# Calculated transverse speed of sound and elastic constant C44 for crystals of three elements

Using CP2K 2026.2 with LDA, we calculated the transverse speed of sound and elastic constant C44 for 12 crystals of three elements. The table shows what came out.

| crystal | transverse speed of sound (km/s) | C44 (GPa) |
|---|---|---|
| Ca2BiCl (P3m1) | 1.564 | 6 |
| GaInSe3 (R32) | 1.792 | 13 |
| ZnCd2S3 (P3m1) | 2.144 | 19 |
| Hg5TeSe4 (I-4m2) | 1.321 | 21 |
| Zn2CdS3 (P3m1) | 2.490 | 24 |
| GaAgTe2 (I-42d) | 1.797 | 27 |
| Zn3CdO4 (P-4m2) | 2.234 | 45 |
| Zn4SeS3 (P-43m) | 2.768 | 50 |
| ZnPbP2 (I-42d) | 2.547 | 52 |
| RbBiO3 (cubic perovskite) | 3.160 | 57 |
| GaAlP2 (P-4m2) | 3.980 | 67 |
| GaB3P4 (P-43m) | 5.770 | 135 |

The transverse speed of sound and the elastic constant C44 mostly rise together here. The tendency does not hold everywhere. Compare GaInSe3 and Hg5TeSe4: the transverse speed of sound is 1.792 km/s for GaInSe3 and 1.321 km/s for Hg5TeSe4, while the elastic constant C44 is 13 GPa for GaInSe3 and 21 GPa for Hg5TeSe4, so the elastic constant C44 of GaInSe3 is lower.